Below are the longitudinal speed of sound, bulk modulus, Poisson's ratio and Debye temperature of 11 crystals that contain zinc. All values were calculated with PBEsol using VASP.

| crystal | structure | longitudinal speed of sound (km/s) | bulk modulus (GPa) | Poisson's ratio | elastic Debye temperature (K) |
|---|---|---|---|---|---|
| Li2Zn2SbP | P-4m2 | 4.85 | 56 | 0.22 | 365.52 |
| Mg4ZnO5 | Immm | 8.59 | 166 | 0.22 | 799.55 |
| ZnGaInSe4 | I-4 | 3.56 | 39 | 0.27 | 227.81 |
| Mg3ZnO4 | R-3m | 8.29 | 167 | 0.24 | 755.06 |
| Zn3Al3AsP2S3 | Cm | 6.12 | 78 | 0.29 | 408.49 |
| MgZnCd2O4 | P3m1 | 5.12 | 112 | 0.39 | 303.69 |
| NaZn3 | Cu3Au type | 3.58 | 45 | 0.32 | 237.96 |
| Y2ZnCu | Heusler | 4.40 | 72 | 0.29 | 286.58 |
| Zn5Te4Se | I-4 | 3.90 | 53 | 0.30 | 232.99 |
| HfZn4SnO8 | F-43m | 5.76 | 170 | 0.37 | 388.22 |
| ZnCdSiGeO6 | R3 | 6.36 | 168 | 0.34 | 476.80 |

- Longitudinal speed of sound ranges from 3.56 km/s for ZnGaInSe4 to 8.59 km/s for Mg4ZnO5.
- Longitudinal speed of sound and Debye temperature tend to rise together here: a higher Debye temperature mostly comes with a higher longitudinal speed of sound.
- Li2Zn2SbP and MgZnCd2O4 go against this tendency. The Debye temperature of Li2Zn2SbP is higher (365.52 K against 303.69 K), but its longitudinal speed of sound is lower (4.85 km/s against 5.12 km/s).
- The 3 crystals that contain magnesium have a mean longitudinal speed of sound of 7.33 km/s, the others one of 4.82 km/s.